**Calculated band gap, surface energy and mean nearest-neighbour distance of films with (11-20) faces**

The following table holds calculated band gap, surface energy and mean nearest-neighbour distance for 8 films with (11-20) faces. The unnamed code was used with r2SCAN+D4 for all of them.

| crystal | crystal structure | film | band gap (eV) | surface energy (J/m²) | mean nearest-neighbour distance (Å) |
|---|---|---|---|---|---|
| MgO(11-20) | wurtzite | 16.5 Å | 3.9 | 1.63 | 1.9458 |
| GaCuO2(11-20) | R-3m | 7.4 Å | 0.9 | 1.42 | 1.8554 |
| Al3Cu2(11-20) | P-3m1 | 4.1 Å | 0.0 | 1.30 | 2.4763 |
| GaSb(11-20) | wurtzite | 10.8 Å | 1.1 | 0.59 | 2.6273 |
| InAlN2(11-20) | R-3m | 6.2 Å | 0.0 | 2.11 | 1.9571 |
| Ga2PN(11-20) | P3m1 | 5.3 Å | 1.4 | 0.85 | 1.9973 |
| In3P2N(11-20) | P3m1 | 5.9 Å | 0.8 | 0.78 | 2.3176 |
| GaAlAs2(11-20) | P3m1 | 8.0 Å | 1.8 | 0.82 | 2.4164 |

Crystals with a larger mean nearest-neighbour distance mostly have a lower surface energy. The tendency does not hold for Al3Cu2(11-20) and In3P2N(11-20). The mean nearest-neighbour distance of Al3Cu2(11-20) is 2.4763 Å, that of In3P2N(11-20) is 2.3176 Å. The surface energy of Al3Cu2(11-20) is 1.30 J/m², that of In3P2N(11-20) is 0.78 J/m², so it is higher for Al3Cu2(11-20). InAlN2(11-20) and GaCuO2(11-20) are another exception. InAlN2(11-20) has the larger mean nearest-neighbour distance, with 1.9571 Å against 1.8554 Å. Yet its surface energy of 2.11 J/m² is higher than that of GaCuO2(11-20), which is 1.42 J/m². The surface energy ranges from 0.59 J/m² for GaSb(11-20) to 2.11 J/m² for InAlN2(11-20).